Computed with PBE (SIESTA): band gaps for 9 crystals of space group P31m that contain phosphorus. Only the mean atomic mass is not a calculated value. It follows from the formula.

| crystal | mean atomic mass (u) | band gap (eV) |
|---|---|---|
| In6Sb3As2P | 102.92 | 0.0 |
| Ga6Sb3AsP2 | 76.71 | 0.0 |
| Ga6Sb3As2P | 80.37 | 0.0 |
| Al6Sb3As2P | 59.00 | 0.3 |
| Ga5InAs3P3 | 65.09 | 0.5 |
| B6P5N | 19.48 | 1.0 |
| Al6P5N | 27.56 | 1.5 |
| Al6As5P | 47.29 | 1.9 |
| B6PN5 | 13.82 | 3.7 |

Split the table: the 4 crystals that contain antimony average 0.1 eV in band gap, the others 1.7 eV. The mean atomic mass and the band gap tend to move in opposite directions: higher mean atomic mass, smaller band gap. Compare Al6As5P and B6P5N: the mean atomic mass of Al6As5P is higher (47.29 u against 19.48 u), while its band gap is larger (1.9 eV against 1.0 eV).